### Maximum atomic spin moment and formation energy computed for crystals of space group Cmmm that contain fluorine

The table lists maximum atomic spin moment and formation energy for 9 crystals of space group Cmmm that contain fluorine, calculated with PBE in VASP 6.6.1. The column of mean atomic mass was taken from the formulas, not computed.

```
crystal    max. spin moment of an atom (μB)  mean atomic mass (u)  formation energy (eV/atom)
InCuF4                                 0.15                  42.4                       -1.93
Na2CeTe2F                              1.00                  76.7                       -1.62
FeCoF4                                 3.72                  31.8                       -1.84
CrCoF4                                 3.36                  31.2                       -2.01
NiCuF4                                 1.55                  33.0                       -1.61
VBiN2F2                                1.08                  54.3                       -0.79
MnNiF4                                 4.47                  31.6                       -2.06
Cu2AgF4                                0.41                  44.4                       -1.16
CrCuF4                                 3.00                  31.9                       -2.04
```

The maximum atomic spin moment and the mean atomic mass tend to move in opposite directions across the table. Counterexample: Na2CeTe2F, maximum atomic spin moment 1.00 μB, mean atomic mass 76.7 u, against InCuF4, maximum atomic spin moment 0.15 μB, mean atomic mass 42.4 u. The maximum atomic spin moment is larger for Na2CeTe2F, the mean atomic mass higher. Averaged over the 4 crystals that contain copper, the maximum atomic spin moment is 1.28 μB. The remaining entries average 2.73 μB.